**Calculated density and lattice parameter a for crystals of the CsCl type**

For 12 crystals of the CsCl type, we calculated the density and lattice parameter a with PBE, using VASP 6.6.1, and collect the results here.

| crystal | density (g/cm³) | a (Å) |
|---|---|---|
| BaCr | 4.33 | 4.17 |
| OsO | 15.75 | 2.79 |
| CuTe | 7.81 | 3.44 |
| CuI | 6.49 | 3.65 |
| LaBe | 5.30 | 3.59 |
| HfPd | 12.88 | 3.32 |
| RbCl | 3.14 | 4.00 |
| CaLi | 1.27 | 3.94 |
| DyAl | 6.63 | 3.62 |
| AlRh | 7.98 | 3.00 |
| GeBr | 5.37 | 3.61 |
| GaH | 4.65 | 2.93 |

In this set, the lattice parameter a is largest for BaCr (4.17 Å) and smallest for OsO (2.79 Å). Broadly, a higher density goes with a smaller lattice parameter a in this set. Compare DyAl and GaH: DyAl has the higher density, 6.63 g/cm³ against 4.65 g/cm³, yet its lattice parameter a of 3.62 Å is larger than the 2.93 Å found for GaH. Another exception is BaCr. Compared with CaLi, it has a higher density, 4.33 g/cm³ against 1.27 g/cm³, yet a lattice parameter a that is larger, 4.17 Å against 3.94 Å. Densities from PBE are usually slightly too low, since its volumes are slightly larger than measured.